For 8 crystals of space group Pmmm, maximum atomic spin moments were computed using AM05 in VASP, and the results are collected below. Relaxation of the structures was done separately, with PBEsol, before the runs listed here. No calculation lies behind the mean atomic mass. It is fixed by the composition in the formula.

| crystal | max. spin moment of an atom (μB) | mean atomic mass (u) |
|---|---|---|
| NbVIr2O8 | 0.00 | 54.7 |
| Ti2NbVO8 | 1.22 | 30.6 |
| MnFe2Co4Ni5 | 2.68 | 58.0 |
| MnCoNi2 | 2.83 | 57.8 |
| Mn2CoNi | 2.15 | 56.9 |
| MnFe2Co3Ni2 | 2.87 | 57.6 |
| Cd2Co3Ni3N2 | 0.92 | 60.6 |
| MnFeNi2 | 2.84 | 57.0 |

At 2.87 μB, the maximum atomic spin moment of MnFe2Co3Ni2 is the largest in the set, while NbVIr2O8 sits at the bottom with 0.00 μB. No clear relation between maximum atomic spin moment and mean atomic mass shows up in this table.